## Values of lattice parameter a, transverse speed of sound and electronic permittivity for crystals with the zinc-blende structure

Calculations with r2SCAN in the unnamed plane-wave code yield the lattice parameter a, transverse speed of sound and electronic permittivity of the 10 crystals with the zinc-blende structure in the table.

```
crystal  a (Å)  transverse speed of sound (km/s)  electronic relative permittivity
ScN       4.87                              3.77                              6.06
MgTe      6.47                              1.91                              4.96
GaN       4.50                              4.29                              5.50
GeC       4.57                              5.24                              7.55
ZnTe      6.11                              2.12                              7.85
SiGe      5.55                              4.04                             12.95
AlP       5.48                              4.69                              7.33
AlN       4.37                              6.37                              4.26
AlAs      5.68                              3.49                              8.22
AlSb      6.18                              2.78                             10.21
```

In the table, the highest transverse speed of sound belongs to AlN (6.37 km/s) and the lowest transverse speed of sound to MgTe (1.91 km/s). Where the transverse speed of sound is higher, the lattice parameter a is mostly smaller. The tendency does not hold for GeC and GaN: the transverse speed of sound of GeC is higher (5.24 km/s against 4.29 km/s), but its lattice parameter a, 4.57 Å, is larger than that of GaN, 4.50 Å. For the 3 crystals that contain nitrogen, the transverse speed of sound averages 4.81 km/s. The remaining crystals average 3.47 km/s. The transverse speed of sound decreases at each step of the series AlN 6.37 km/s, AlP 4.69 km/s, AlAs 3.49 km/s, AlSb 2.78 km/s, where a single element moves down its group.